**Worked example with point defects in crystals that contain yttrium and their substitution energy, maximum gap near the Fermi level and distance to the site's neighbours**

For this exercise we took 12 point defects in crystals that contain yttrium and calculated their substitution energy, maximum gap near the Fermi level and distance to the site's neighbours with r2SCAN, using VASP 6.6.1. The results are in the table.

```
crystal	crystal structure	defect	substitution energy (eV)	max. gap near the Fermi level (eV)	mean distance to neighbours (Å)
LaY2AlO6	R3	Bi-doped, cell of 30 atoms	6.723	3.57	2.37
YF3	ReO3 type	In-doped, cell of 32 atoms	6.528	6.88	2.11
YScAl2N4	P2/m	Sn-doped, cell of 32 atoms	5.867	1.39	2.24
YBiO4	I4_1/amd	Ba-doped, cell of 24 atoms	5.644	0.59	2.61
LaYAl2O6	R32	Ba-doped, cell of 40 atoms	4.484	4.82	2.58
YAuO2	P6_3/mmc	Al-doped, cell of 32 atoms	2.903	2.20	1.99
YClO	P4/nmm	F-doped, cell of 24 atoms	2.212	5.09	2.38
NaYS2	R-3m	Mg-doped, cell of 28 atoms	1.292	2.60	2.73
YGa2InN4	I-4	Hf-doped, cell of 32 atoms	0.499	1.67	2.08
LuYTa2O8	C2	Nb-doped, cell of 24 atoms	0.442	4.17	1.89
YAlO3	Imma	La-doped, cell of 40 atoms	0.232	4.84	2.43
Y3C2I	P-3m1	N-doped, cell of 24 atoms	-2.511	0.61	2.55
```

The highest substitution energy in the table belonged to Bi-doped LaY2AlO6, with 6.723 eV, and the lowest to N-doped Y3C2I, with -2.511 eV. We also compared the maximum gap near the Fermi level with the substitution energy, but in this table the two showed no clear relation. The defect energies were for neutral defects, with atoms exchanged with the pure elements.